Calculated mean nearest-neighbour distance and density of crystals that contain arsenic

This section reports mean nearest-neighbour distance and density of 13 crystals that contain arsenic, computed with PET-OMat-S in UPET.

```
crystal	structure	mean nearest-neighbour distance (Å)	density (g/cm³)
CsNa2As	Heusler	3.378	3.550
In2SbAs	Pmc2_1	2.734	5.357
In4As3P	P-4m2	2.648	5.148
CdHgAsCl	P3m1	2.634	5.564
BaFeCoAs2	I-4m2	2.547	6.712
Mo3AsP2	P-62c	2.476	7.778
Au2As3	C2/m	2.471	8.890
Al3Ga3As4P2	P3m1	2.435	3.975
AlGa3As2P2	P3m1	2.416	4.177
AlGaAsP	R3m	2.410	3.783
ZnGaAsS	R3m	2.406	4.540
CoCuAs4	P-1	2.352	6.590
Mn2SbAsO6	R3m	1.935	4.882
```

No clear dependence of the mean nearest-neighbour distance on the density can be read from the table. In this table the mean nearest-neighbour distance is largest for CsNa2As and smallest for Mn2SbAsO6, with values of 3.378 Å and 1.935 Å.

It is not shown here that all of these crystals are obtainable. Several may exist only on paper.